This table lists the volume per atom and Young's modulus of 15 crystals of two elements. All values were calculated with PET-OMat-S in UPET.

\begin{tabular}{lrrr}
\hline
crystal & structure & volume per atom (Å³) & Young's modulus (GPa) \\
\hline
Mn3Co4 & R-3m & 10.302 & 334.68 \\
TaN & P6\_3/mmc & 10.928 & 518.26 \\
Co7Rh & C2/m & 11.398 & 224.26 \\
GaCo & CsCl type & 11.978 & 157.33 \\
V3Mn & Cmmm & 12.660 & 149.99 \\
FeRu3 & Cu3Au type & 13.056 & 390.19 \\
TaIr5 & C2/m & 14.986 & 450.97 \\
FePd9 & P-6m2 & 15.084 & 111.66 \\
Al5Mo & R32 & 15.424 & 230.65 \\
ZrRu3 & Cu3Au type & 15.549 & 212.44 \\
NbW8 & I4/mmm & 16.372 & 326.75 \\
CaGe2 & I4/mmm & 22.573 & 31.04 \\
SiSn & rock salt & 22.667 & 47.31 \\
Na3Au & Fm-3m & 25.115 & 14.22 \\
TbBi & rock salt & 32.095 & 67.24 \\
\hline
\end{tabular}

A rough rule holds in this set. A larger volume per atom tends to come with a lower Young's modulus. Treat it as a tendency only. The trend does not hold for every pair. Compare NbW8 with V3Mn. The volume per atom of NbW8 is 16.372 Å³, that of V3Mn is 12.660 Å³. But the Young's modulus of NbW8 is higher, at 326.75 GPa against 149.99 GPa. TaIr5 and Co7Rh likewise go against the tendency. With 14.986 Å³, TaIr5 has a larger volume per atom than Co7Rh, which has 11.398 Å³. But the Young's modulus of TaIr5 is higher: 450.97 GPa, compared with 224.26 GPa for Co7Rh. In this table, 3 crystals contain cobalt. Their mean volume per atom is 11.226 Å³. The remaining crystals average 18.042 Å³.